Table of band gaps for crystals that contain oxygen

Calculated values only: band gaps of 18 crystals that contain oxygen, obtained with VASP at the G0W0@r2SCAN level. Structures used here were first relaxed at the r2SCAN level. Mean atomic masses come from the formulas, not from the calculations.

| crystal | structure | band gap (eV) | mean atomic mass (u) |
|---|---|---|---|
| ScPO4 | Cmmm | 3.56 | 23.3 |
| CaO | rock salt | 6.18 | 28.0 |
| MgGa2O4 | spinel | 5.72 | 32.5 |
| SrGaBO4 | Pnma | 5.80 | 33.2 |
| MgZn2O3 | P3m1 | 3.09 | 33.8 |
| HfTi3O8 | R-3m | 2.53 | 37.5 |
| Li2TaNbO6 | R3 | 5.28 | 38.4 |
| Mn3TeO6 | R-3 | 2.08 | 38.8 |
| TiRuO3 | R3c | 0.99 | 39.4 |
| BaGaBO4 | Pnma | 5.75 | 40.3 |
| Y3NbO7 | Cmcm | 4.67 | 42.9 |
| K2TaNbO6 | R3m | 3.58 | 44.8 |
| MgTa2O6 | C2/m | 6.68 | 53.6 |
| In2O3 | C2/m | 2.36 | 55.5 |
| BaSr2O3 | Cmcm | 4.18 | 60.1 |
| ZrTiPb2O6 | P4/mmm | 2.82 | 64.9 |
| SrBi2O6 | P-31m | 2.92 | 66.8 |
| TaBiO4 | P2/c | 3.84 | 75.7 |

The band gap ranges from 0.99 eV for TiRuO3 to 6.68 eV for MgTa2O6. Plotted against each other, mean atomic mass and band gap show no clear pattern for these crystals. The 3 crystals that contain titanium have a mean band gap of 2.11 eV. The others average 4.38 eV.